A table of defect formation energy, outward shift of the neighbours and gap between filled and empty levels for point defects in crystals that contain aluminium

For this table we took 11 point defects in crystals that contain aluminium and ran PBE calculations in GPAW to get their defect formation energy, outward shift of the neighbours and gap between filled and empty levels.

```
crystal       crystal structure                                                                         defect  defect formation energy (eV)  mean outward shift of neighbours (Å)  gap between filled and empty levels (eV)
Al3InO6                      R3                                            Al-on-In antisite, cell of 40 atoms                        -3.395                                -0.157                                      3.73
Al2AsP                    P-4m2                                             As-on-P antisite, cell of 32 atoms                         0.291                                 0.066                                      1.29
Al2In2Te3Se3                  –             Te-on-Se antisite (next to 1 Al and 2 In), sheet, cell of 20 atoms                         0.603                                 0.072                                      0.43
AlGaInAs3                    Cm                              Al-on-Ga antisite (site 2 of 2), cell of 24 atoms                        -0.295                                -0.014                                      0.32
YAl2InN4                  P-42m                                                    Y vacancy, cell of 31 atoms                         7.849                                 0.086                                      0.26
AlGa5Se6                      –                              Ga vacancy (site 3 of 3), sheet, cell of 35 atoms                         2.467                                -0.677                                      0.07
Al3InP4                    Amm2                                             P-on-In antisite, cell of 32 atoms                         1.972                                -0.103                                      0.02
NaAlO2                     R-3m  Na-on-Al antisite, +1.2% biaxial strain in the (0001) plane, cell of 28 atoms                         8.059                                 0.217                                      0.00
Al3GaB2As6                   Cm                                      B vacancy (site 2 of 2), cell of 35 atoms                         1.148                                 0.002                                      0.00
Al3InAs4                   Amm2                                                   In vacancy, cell of 31 atoms                         3.159                                -0.251                                      0.00
GaAlAs2                      Cm                                     Al vacancy (site 2 of 3), cell of 23 atoms                         3.597                                -0.114                                      0.00
```

There was a rough trend the other way round: a larger gap between filled and empty levels tended to come with a lower defect formation energy. An exception we marked was the Y vacancy in YAl2InN4. Its gap between filled and empty levels of 0.26 eV was larger than the 0.00 eV of the B vacancy in Al3GaB2As6, but its defect formation energy of 7.849 eV came out higher than the 1.148 eV of the B vacancy in Al3GaB2As6.